## Table of volume per atom and density for elemental crystals

The table gives calculated values for 12 elemental crystals. It shows the volume per atom and density. We used PBE in the unnamed code for all of them.

| crystal | structure | volume per atom (Å³) | density (g/cm³) |
|---|---|---|---|
| Rb | C2/c | 92.81 | 1.53 |
| Ca | P6_3/mmc | 42.23 | 1.58 |
| Hg | I-42d | 34.83 | 9.56 |
| Bi | C2/m | 31.50 | 11.02 |
| Sb | P3_121 | 30.10 | 6.72 |
| Sb | hcp | 27.42 | 7.37 |
| Mg | I4/mmm | 22.83 | 1.77 |
| As | Fm-3m | 22.39 | 5.56 |
| Si | P6_522 | 21.11 | 2.21 |
| P | P4_2/mnm | 18.11 | 2.84 |
| Re | fcc | 15.01 | 20.60 |
| B | P6_522 | 7.96 | 2.25 |

For these crystals, the volume per atom does not follow the density in any clear way. Density is the mean atomic mass divided by the volume per atom. With mass in u and volume in Å³, we multiply by 1.6605 to get g/cm³. The density is highest for Re, at 20.60 g/cm³. It is lowest for Rb, at 1.53 g/cm³.

The volumes here come from PBE, which usually gives slightly larger volumes than measured. The densities are then slightly too low.